We calculated the mean nearest-neighbour distance and surface energy of 10 films that contain hafnium with PET-OMAD-S. The calculations used UPET 0.3.1. The table gives the results.

| crystal | crystal structure | film | mean nearest-neighbour distance (Å) | surface energy (J/m²) |
|---|---|---|---|---|
| HfWO4(100) | Pmmm | 7.6 Å | 1.95 | 1.587 |
| Hf2AgN3(11-20) | R-3m | 9.8 Å | 2.03 | 1.834 |
| HfTa2V2C5(010) | Immm | 8.8 Å | 2.09 | 1.451 |
| HfTiC(11-20) | R3m | 7.9 Å | 2.09 | 2.659 |
| HfTi2N3(010) | Immm | 6.5 Å | 2.10 | 1.386 |
| HfN(10-10) | NiAs type | 8.2 Å | 2.19 | 2.044 |
| ZrHf5N6(100) | C2/m | 14.5 Å | 2.20 | 2.823 |
| Hf2CN(110) | P4/mmm | 6.8 Å | 2.23 | 1.720 |
| HfTiSi4(010) | Amm2 | 7.2 Å | 2.49 | 2.021 |
| HfV3(010) | Cmmm | 9.2 Å | 2.54 | 1.686 |

For mean nearest-neighbour distance, HfV3(010) stands at the top with 2.54 Å. HfWO4(100) stands at the bottom with 1.95 Å. We find no clear link between surface energy and mean nearest-neighbour distance in these crystals.